Using UPET 0.3.1 and PET-OMat-S, the Poisson's ratio and transverse speed of sound were calculated for 9 crystals of space group C222. The results are tabulated below.

```json
[
  {"crystal": "ZrTi2TaSi8", "Poisson's ratio": 0.21, "transverse speed of sound (km/s)": 4.32},
  {"crystal": "HfTiNb2Ge8", "Poisson's ratio": 0.23, "transverse speed of sound (km/s)": 3.18},
  {"crystal": "Al6AsP5", "Poisson's ratio": 0.26, "transverse speed of sound (km/s)": 4.24},
  {"crystal": "Zn3Te2Se", "Poisson's ratio": 0.28, "transverse speed of sound (km/s)": 2.13},
  {"crystal": "Fe3CoB4", "Poisson's ratio": 0.28, "transverse speed of sound (km/s)": 4.35},
  {"crystal": "NiPdSn8", "Poisson's ratio": 0.32, "transverse speed of sound (km/s)": 1.59},
  {"crystal": "GaInSb2", "Poisson's ratio": 0.35, "transverse speed of sound (km/s)": 1.54},
  {"crystal": "TaNbV2O8", "Poisson's ratio": 0.35, "transverse speed of sound (km/s)": 3.18},
  {"crystal": "AgAuSn8", "Poisson's ratio": 0.42, "transverse speed of sound (km/s)": 1.01}
]
```

Taken as a whole, the entries with a higher transverse speed of sound show a lower Poisson's ratio in most cases. A case that does not fit is the comparison of Fe3CoB4 (transverse speed of sound 4.35 km/s, Poisson's ratio 0.28) with HfTiNb2Ge8 (transverse speed of sound 3.18 km/s, Poisson's ratio 0.23), where the higher transverse speed of sound is accompanied by a higher Poisson's ratio. The Poisson's ratios range from 0.21 for ZrTi2TaSi8 to 0.42 for AgAuSn8.